## Work function and density of states near the Fermi level of films with (10-10) faces

This report covers 14 films with (10-10) faces. Their work function and density of states near the Fermi level were obtained from PBE calculations carried out with GPAW. We did not relax the structures with the same method. They had been relaxed with PBEsol before these calculations.

```
crystal	crystal structure	film	work function (eV)	DOS within 0.2 eV of the Fermi level (states/eV per atom)
Ag(10-10)	hcp	12.3 Å	4.403	0.29
Al7Pt6Si2(10-10)	–	11 Å, Si at the surface	4.833	0.33
Pt2Ge(10-10)	P-62m	17.6 Å	4.996	0.27
Hf(10-10)	hcp	8.2 Å	3.866	1.27
LiC6(10-10)	P6/mmm	14.9 Å	5.469	0.25
Ti3Be2Ga(10-10)	P-3m1	11.0 Å	3.526	1.05
CoCu(10-10)	P-3m1	8.6 Å	4.127	0.68
Y(10-10)	hcp	9.3 Å	3.292	1.95
CdAuSn2(10-10)	–	12 Å, Sn at the surface	4.028	0.38
Ru(10-10)	hcp	14.0 Å	4.805	1.18
ZrN(10-10)	–	8 Å, N at the surface	3.907	0.37
Zr(10-10)	–	11 Å, Zr at the surface	3.811	1.40
NiTe2(10-10)	CdI2 type	16.6 Å	4.723	0.53
SiC(10-10)	NiAs type	9.9 Å	5.967	0.40
```

The density of states near the Fermi level spans the range from 0.25 states/eV per atom for LiC6(10-10) to 1.95 states/eV per atom for Y(10-10). Most crystals with a larger work function show a lower density of states near the Fermi level, but this holds as a tendency rather than a rule. The tendency does not hold for Ru(10-10) and ZrN(10-10). The work function of Ru(10-10) is larger, 4.805 eV compared with 3.907 eV, but its density of states near the Fermi level, 1.18 states/eV per atom, is higher than that of ZrN(10-10), 0.37 states/eV per atom. The work function of Al7Pt6Si2(10-10) (4.833 eV) is very close to that of Ru(10-10) (4.805 eV), while the density of states near the Fermi level is clearly different: 0.33 states/eV per atom for Al7Pt6Si2(10-10) and 1.18 states/eV per atom for Ru(10-10).